## Computed transverse speed of sound, longitudinal speed of sound and bulk modulus of selected crystals that contain zirconium

This table collects calculated transverse speed of sound, longitudinal speed of sound and bulk modulus for 10 crystals that contain zirconium, obtained with MACE-MPA-0+D3(BJ) in MACE 0.3.16. The mean atomic mass in the table is not a calculated result but follows directly from the formula.

| crystal | structure | transverse speed of sound (km/s) | mean atomic mass (u) | longitudinal speed of sound (km/s) | bulk modulus (GPa) |
|---|---|---|---|---|---|
| ZrGeO4 | Pmn2_1 | 4.0 | 38.0 | 7.6 | 201 |
| Zr3GeO8 | Cmmm | 4.0 | 39.5 | 7.5 | 190 |
| BaSrZrTiO6 | F-43m | 4.1 | 46.0 | 7.2 | 164 |
| Zr5SiN8 | R-3m | 3.4 | 42.6 | 7.0 | 189 |
| ZrHfGe2O8 | I-4 | 3.6 | 45.2 | 7.0 | 220 |
| Y2ZrO5 | C2/c | 3.3 | 43.6 | 6.6 | 142 |
| Ba2Sr2Zr3HfO12 | P-1 | 3.6 | 54.7 | 6.5 | 153 |
| Sr2ZrPdO6 | Fm-3m | 3.4 | 46.9 | 6.3 | 146 |
| ZrPdSn | half-Heusler | 2.4 | 105.5 | 4.8 | 129 |
| ZrHfTi2Se8 | Pm | 2.2 | 83.1 | 4.2 | 71 |

Crystals with a higher bulk modulus mostly have a higher longitudinal speed of sound as well. Compared with Zr3GeO8, ZrHfGe2O8 has a higher bulk modulus (220 GPa against 190 GPa) but a lower longitudinal speed of sound (7.0 km/s against 7.5 km/s), which runs against the trend. On average, the bulk modulus is 204 GPa for the 3 crystals that contain germanium and 142 GPa for the rest.